Data on crystals with the rutile structure that contain oxygen: density and mean nearest-neighbour distance

The density and mean nearest-neighbour distance of the 6 crystals with the rutile structure that contain oxygen in the following table are calculated values, obtained with HSE06 as implemented in VASP. Unlike the other columns, the mean atomic mass is derived from the formula rather than calculated.

```
crystal  density (g/cm³)  mean atomic mass (u)  mean nearest-neighbour distance (Å)
PbO2               9.539                 79.73                                 2.16
ZrO2               5.340                 41.07                                 2.10
SiO2               4.293                 20.03                                 1.76
RuO2               7.198                 44.36                                 1.91
TiO2               4.284                 26.62                                 1.94
HfO2               9.418                 70.16                                 2.08
```

The mean nearest-neighbour distance ranges from 1.76 Å for SiO2 up to 2.16 Å for PbO2. In general, a larger mean nearest-neighbour distance goes along with a higher mean atomic mass in this set. ZrO2 and RuO2 go against this: ZrO2 has the larger mean nearest-neighbour distance of the two (2.10 Å against 1.91 Å), yet its mean atomic mass is lower (41.07 u against 44.36 u).